### A table of elastic constant C44, Debye temperature and elastic constant C13 for crystals that contain vanadium

Using UPET with PET-OMat-S, the elastic constant C44, Debye temperature and elastic constant C13 were calculated for 10 crystals that contain vanadium, and the table below gives the values.

<table>
<tr><th>crystal</th><th>structure</th><th>C44 (GPa)</th><th>elastic Debye temperature (K)</th><th>C13 (GPa)</th></tr>
<tr><td>HfTiVN3</td><td>I4mm</td><td>93</td><td>605.1</td><td>108.6</td></tr>
<tr><td>VW2CN2</td><td>P3m1</td><td>164</td><td>610.7</td><td>176.0</td></tr>
<tr><td>TiTaVC3</td><td>P3m1</td><td>204</td><td>706.5</td><td>163.3</td></tr>
<tr><td>LiVTe2</td><td>R-3m</td><td>14</td><td>181.8</td><td>23.9</td></tr>
<tr><td>VMoN2</td><td>P312</td><td>266</td><td>842.4</td><td>197.1</td></tr>
<tr><td>ZrVN2</td><td>P-6m2</td><td>75</td><td>620.7</td><td>156.2</td></tr>
<tr><td>MgVAs2</td><td>P6_3/mmc</td><td>54</td><td>346.5</td><td>64.3</td></tr>
<tr><td>VCo6Ge6</td><td>P6/mmm</td><td>86</td><td>474.6</td><td>100.5</td></tr>
<tr><td>VWSi</td><td>I4mm</td><td>78</td><td>393.8</td><td>164.8</td></tr>
<tr><td>VWN2</td><td>P-3m1</td><td>284</td><td>700.4</td><td>210.0</td></tr>
</table>

Among these crystals, the highest elastic constant C13 belongs to VWN2 (210.0 GPa) and the lowest elastic constant C13 to LiVTe2 (23.9 GPa). A tendency can be seen for the elastic constant C13 to be higher in crystals whose elastic constant C44 is higher. Compared with VWSi, HfTiVN3 has the higher elastic constant C44 (93 GPa against 78 GPa). Even so, its elastic constant C13 is lower: 108.6 GPa against 164.8 GPa. Likewise, VCo6Ge6 has a higher elastic constant C44 than ZrVN2 (86 GPa versus 75 GPa), while its elastic constant C13 is lower, with 100.5 GPa for VCo6Ge6 against 156.2 GPa for ZrVN2. A mean elastic constant C13 of 183.6 GPa is found for the 3 crystals that contain tungsten, compared with 116.3 GPa for the others.